Crystals of space group P3_121: volume per atom and density

The values below are calculated, not measured. They give the volume per atom and density of 12 crystals of space group P3_121, from MACE-MPA-0 runs in MACE. Note one point about the mean atomic mass. It is taken from the formula, not calculated.

| crystal | volume per atom (Å³) | mean atomic mass (u) | density (g/cm³) |
|---|---|---|---|
| BaZnO2 | 17.643 | 58.68 | 5.522 |
| SrLi2SiO4 | 11.737 | 24.20 | 3.423 |
| CO2 | 7.382 | 14.67 | 3.300 |
| SiSe2 | 26.334 | 62.01 | 3.910 |
| GaPO4 | 13.772 | 27.45 | 3.310 |
| AlSbO4 | 15.749 | 35.46 | 3.738 |
| ZrO2 | 25.828 | 41.07 | 2.641 |
| AlNO4 | 10.274 | 17.50 | 2.828 |
| ZnPbO2 | 16.371 | 76.14 | 7.723 |
| In2O3 | 12.722 | 55.53 | 7.247 |
| HgSe | 29.208 | 139.78 | 7.947 |
| Ga2O3 | 14.023 | 37.49 | 4.439 |

The volume per atom ranges from 7.382 Å³ for CO2 to 29.208 Å³ for HgSe. In most cases, a crystal with a larger volume per atom also has a higher mean atomic mass. This is a tendency, not a law. In2O3 and AlSbO4 are a counterexample. With 15.749 Å³ against 12.722 Å³, AlSbO4 has the larger volume per atom. But its mean atomic mass is lower: 35.46 u, against 55.53 u for In2O3.